For 8 crystals that contain silver, the densities of states near the Fermi level were calculated with r2SCAN+D4, using VASP. The results are given in the table below. The crystal structures had been relaxed with PBE before these calculations. The mean atomic mass follows from the chemical formula alone and is not a result of the calculations.

| crystal | mean atomic mass (u) | DOS within 0.2 eV of the Fermi level (states/eV per atom) |
|---|---|---|
| Cs5Ag3 (P3m1) | 123.5 | 0.655 |
| Rb5Ag3 (P3m1) | 93.9 | 0.490 |
| K5Ag3 (P3m1) | 64.9 | 0.483 |
| LiAg2 (cubic Laves) | 74.2 | 0.311 |
| InAg3 (Cu3Au type) | 109.6 | 0.295 |
| NaAg2 (cubic Laves) | 79.6 | 0.285 |
| SrAg4TeC (R3m) | 94.1 | 0.235 |
| Ag2Hg2BrCl3 (Pmm2) | 100.4 | 0.125 |

- In this set of crystals, the density of states near the Fermi level does not follow the mean atomic mass in any recognizable way.
- Of all crystals listed, Cs5Ag3 has the highest density of states near the Fermi level (0.655 states/eV per atom), while Ag2Hg2BrCl3 has the lowest (0.125 states/eV per atom).
- For Rb5Ag3 and SrAg4TeC, the mean atomic mass is nearly equal (93.9 u and 94.1 u), while the density of states near the Fermi level differs markedly (0.490 states/eV per atom and 0.235 states/eV per atom).
- For K5Ag3 0.483 states/eV per atom, Rb5Ag3 0.490 states/eV per atom, Cs5Ag3 0.655 states/eV per atom, where one element is replaced by the next one down its group, the density of states near the Fermi level increases at each step.